### Density, formation energy and mean nearest-neighbour distance calculated for crystals of space group R-3m that contain silicon

For 10 crystals of space group R-3m that contain silicon, the density, formation energy and mean nearest-neighbour distance were calculated with MACE-MPA-0 using MACE 0.3.16 and are given below.

<table>
<tr><th>crystal</th><th>density (g/cm³)</th><th>formation energy (eV/atom)</th><th>mean nearest-neighbour distance (Å)</th></tr>
<tr><td>LuSiO</td><td>7.5</td><td>−2.308</td><td>2.2464</td></tr>
<tr><td>NbSiO4</td><td>5.5</td><td>−2.076</td><td>1.9611</td></tr>
<tr><td>CoNiSi4</td><td>4.8</td><td>−0.444</td><td>2.3194</td></tr>
<tr><td>Si5PbN8</td><td>5.7</td><td>−0.437</td><td>1.8746</td></tr>
<tr><td>ZrNiSi4</td><td>4.6</td><td>−0.380</td><td>2.3988</td></tr>
<tr><td>HfNiSi4</td><td>6.2</td><td>−0.342</td><td>2.3905</td></tr>
<tr><td>CoPdSi4</td><td>5.3</td><td>−0.338</td><td>2.3357</td></tr>
<tr><td>TiNiSi4</td><td>4.1</td><td>−0.336</td><td>2.3822</td></tr>
<tr><td>BaSi2</td><td>4.1</td><td>−0.282</td><td>2.7408</td></tr>
<tr><td>FeRuSi4</td><td>5.3</td><td>−0.281</td><td>2.3535</td></tr>
</table>

The formation energy and the mean nearest-neighbour distance tend to rise together: a higher formation energy usually comes with a larger mean nearest-neighbour distance. The tendency fails for FeRuSi4 and ZrNiSi4. Although FeRuSi4 has the higher formation energy, −0.281 eV/atom against −0.380 eV/atom, its mean nearest-neighbour distance of 2.3535 Å is smaller than the 2.3988 Å of ZrNiSi4. Along TiNiSi4 −0.336 eV/atom, ZrNiSi4 −0.380 eV/atom, HfNiSi4 −0.342 eV/atom, where a single element moves down its group, the formation energy goes up at some steps and down at others. Among these crystals, the formation energy is highest for FeRuSi4, at −0.281 eV/atom, and lowest for LuSiO, at −2.308 eV/atom.